# Density of states near the Fermi level, formation energy and band gap across crystals of three elements

Here are 16 crystals of three elements, each with its density of states near the Fermi level, formation energy and band gap as calculated with PBE+D3(BJ) in CP2K 2026.2.

| crystal | structure | DOS within 0.2 eV of the Fermi level (states/eV per atom) | formation energy (eV/atom) | band gap (eV) |
|---|---|---|---|---|
| MgAl2As2 | R-3m | 0.051 | −0.310 | 0.00 |
| CdSnO2 | Amm2 | 0.052 | −1.001 | 0.00 |
| GeSn4C3 | Amm2 | 0.070 | 0.859 | 0.00 |
| Si4GeC3 | Amm2 | 0.097 | 0.172 | 0.00 |
| Sr2ZnBi2 | Ibam | 0.098 | −0.694 | 0.00 |
| GePb4C3 | P-43m | 0.135 | 1.299 | 0.00 |
| GePbAs2 | P3m1 | 0.152 | 0.133 | 0.00 |
| CdSnS3 | R3m | 0.237 | −0.430 | 0.00 |
| As4P3I3 | Cm | 0.337 | 0.136 | 0.00 |
| LiMgSn | half-Heusler | 0.401 | −0.115 | 0.00 |
| AgS2N | Imm2 | 0.431 | 0.426 | 0.00 |
| InAuSn | I4mm | 0.477 | −0.048 | 0.00 |
| Ag2HgBi | F-43m | 0.582 | 0.220 | 0.00 |
| Ba3Ca2Bi3 | P-4m2 | 0.628 | −0.641 | 0.00 |
| Ga2TeS2 | I4/mmm | 0.668 | −0.187 | 0.00 |
| In2TeS2 | I4/mmm | 0.798 | −0.190 | 0.00 |

The highest formation energy belongs to GePb4C3 (1.299 eV/atom), the lowest formation energy to CdSnO2 (−1.001 eV/atom). Knowing the density of states near the Fermi level of a crystal in this table says little about its formation energy. Crystals that contain carbon (3 of them) average 0.777 eV/atom in formation energy, against −0.208 eV/atom for the remainder.

Band gaps calculated with PBE+D3(BJ) are usually smaller than measured ones.